# Table: mean nearest-neighbour distance and surface energy of films with (11-20) faces that contain oxygen

Here we look at 16 films with (11-20) faces that contain oxygen. For each one the table gives mean nearest-neighbour distance and surface energy, calculated with CHGNet 0.3.0 using the chgnet package.

| crystal | crystal structure | film | mean nearest-neighbour distance (Å) | surface energy (J/m²) |
|---|---|---|---|---|
| LiAlO2(11-20) | R-3m | 5.6 Å | 1.8626 | 1.415 |
| Al2O3(11-20) | R-3 | 4.8 Å | 1.7513 | 1.120 |
| LiTaO3(11-20) | R3c | 7.7 Å | 1.9222 | 1.035 |
| LuYO3(11-20) | P3m1 | 3.6 Å | 2.1019 | 1.032 |
| NaAlO2(11-20) | R-3m | 7.2 Å | 1.9770 | 1.018 |
| MgSnO3(11-20) | R-3 | 5.3 Å | 2.0214 | 0.973 |
| LaYO3(11-20) | P3m1 | 7.6 Å | 2.2230 | 0.804 |
| Al2CO(11-20) | P-6m2 | 8.6 Å | 1.9295 | 0.793 |
| NaSbO3(11-20) | R-3 | 5.3 Å | 2.0132 | 0.753 |
| CuScO2(11-20) | P6_3/mmc | 8.0 Å | 1.8852 | 0.745 |
| PbSb2O6(11-20) | P-31m | 10.8 Å | 2.0350 | 0.736 |
| MgAlGaO4(11-20) | R3m | 6.3 Å | 1.8662 | 0.626 |
| GaCuO2(11-20) | R-3m | 7.4 Å | 1.8796 | 0.615 |
| ZnCdO2(11-20) | R3m | 5.1 Å | 1.9819 | 0.542 |
| RbLaO2(11-20) | R-3m | 7.5 Å | 2.4156 | 0.513 |
| HfAl2PbO6(11-20) | P-3m1 | 7.0 Å | 1.9066 | 0.355 |

Put the mean nearest-neighbour distance column next to the surface energy column and no pattern appears. In this set there is no clear link between them. The highest surface energy in this set belongs to LiAlO2(11-20), and the lowest surface energy belongs to HfAl2PbO6(11-20). Their values are 1.415 J/m² and 0.355 J/m².